# Results for crystals that contain arsenic: mean nearest-neighbour distance, band gap and density

This table covers 12 crystals that contain arsenic. Their mean nearest-neighbour distance, band gap and density come from SG4 calculations run in VASP. No calculation enters the mean atomic mass, which the formula alone fixes.

```json
[
  {"crystal": "SrAs2O6 (P-31m)", "mean nearest-neighbour distance (Å)": 1.9264, "band gap (eV)": 3.553, "mean atomic mass (u)": 37.05, "density (g/cm³)": 4.89},
  {"crystal": "AlInAsP (R3m)", "mean nearest-neighbour distance (Å)": 2.4242, "band gap (eV)": 1.222, "mean atomic mass (u)": 61.92, "density (g/cm³)": 4.29},
  {"crystal": "Cd2Ge2AsP3 (C2)", "mean nearest-neighbour distance (Å)": 2.3922, "band gap (eV)": 0.619, "mean atomic mass (u)": 67.24, "density (g/cm³)": 4.92},
  {"crystal": "GaAs (zinc blende)", "mean nearest-neighbour distance (Å)": 2.4468, "band gap (eV)": 0.508, "mean atomic mass (u)": 72.32, "density (g/cm³)": 5.32},
  {"crystal": "Bi5As3Te6 (Pm)", "mean nearest-neighbour distance (Å)": 2.9002, "band gap (eV)": 0.000, "mean atomic mass (u)": 145.38, "density (g/cm³)": 8.01},
  {"crystal": "B2AsN (P-4m2)", "mean nearest-neighbour distance (Å)": 1.7657, "band gap (eV)": 0.000, "mean atomic mass (u)": 27.64, "density (g/cm³)": 4.90},
  {"crystal": "In2SbAs (Pmm2)", "mean nearest-neighbour distance (Å)": 2.6927, "band gap (eV)": 0.000, "mean atomic mass (u)": 106.58, "density (g/cm³)": 5.67},
  {"crystal": "MgGa2SiAs4 (I-4)", "mean nearest-neighbour distance (Å)": 2.4171, "band gap (eV)": 0.504, "mean atomic mass (u)": 61.44, "density (g/cm³)": 4.45},
  {"crystal": "Al2Ga3As5 (Imm2)", "mean nearest-neighbour distance (Å)": 2.4481, "band gap (eV)": 1.028, "mean atomic mass (u)": 63.77, "density (g/cm³)": 4.68},
  {"crystal": "BaAsF (Cmcm)", "mean nearest-neighbour distance (Å)": 2.5780, "band gap (eV)": 0.000, "mean atomic mass (u)": 77.08, "density (g/cm³)": 5.54},
  {"crystal": "SrBiAsO6 (P312)", "mean nearest-neighbour distance (Å)": 1.9680, "band gap (eV)": 1.704, "mean atomic mass (u)": 51.95, "density (g/cm³)": 6.02},
  {"crystal": "As4Te3 (C2/m)", "mean nearest-neighbour distance (Å)": 2.7622, "band gap (eV)": 0.000, "mean atomic mass (u)": 97.50, "density (g/cm³)": 6.64}
]
```

Where the mean atomic mass is higher, the mean nearest-neighbour distance is usually larger too. Compare Cd2Ge2AsP3 with AlInAsP: the mean atomic mass is 67.24 u against 61.92 u, while the mean nearest-neighbour distance is 2.3922 Å against 2.4242 Å, so Cd2Ge2AsP3 has the smaller mean nearest-neighbour distance despite the higher mean atomic mass.